Crystals that contain calcium, calculated density and volume per atom

For 10 crystals that contain calcium, the table lists density and volume per atom as calculated at the r2SCAN+rVV10 level in the unnamed code. Unlike the other columns, the mean atomic mass is fixed by the formula.

```
crystal,structure,density (g/cm³),mean atomic mass (u),volume per atom (Å³)
Ca3MnO4,P4/mmm,3.84,29.90,12.940
Ca2AlAgTe4,I-42m,4.11,90.68,36.624
CaHf2PbO6,P4/mmm,8.47,70.03,13.736
Ca4SnPbO8,P2/m,5.49,43.87,13.274
BaCaSi4,P-3m1,3.48,48.29,23.074
CaSnO3,R-3,5.18,41.36,13.248
CaTi2PbO6,P4mm,6.07,43.90,12.006
Ca3GeS,Imma,2.66,44.98,28.078
CaZr2PbO6,Cmmm,6.42,52.57,13.599
Ca2TiSnO6,Fm-3m,4.70,34.27,12.108
```

Where the volume per atom is larger, the mean atomic mass tends to be higher too. The tendency does not hold for Ca3MnO4 and CaTi2PbO6. Although Ca3MnO4 has the larger volume per atom, 12.940 Å³ compared with 12.006 Å³, its mean atomic mass of 29.90 u is lower than the 43.90 u of CaTi2PbO6. Another case I noted: the volume per atom of Ca3GeS is larger than that of CaHf2PbO6 (28.078 Å³ and 13.736 Å³), while its mean atomic mass, at 44.98 u, is lower than the 70.03 u I obtained for CaHf2PbO6.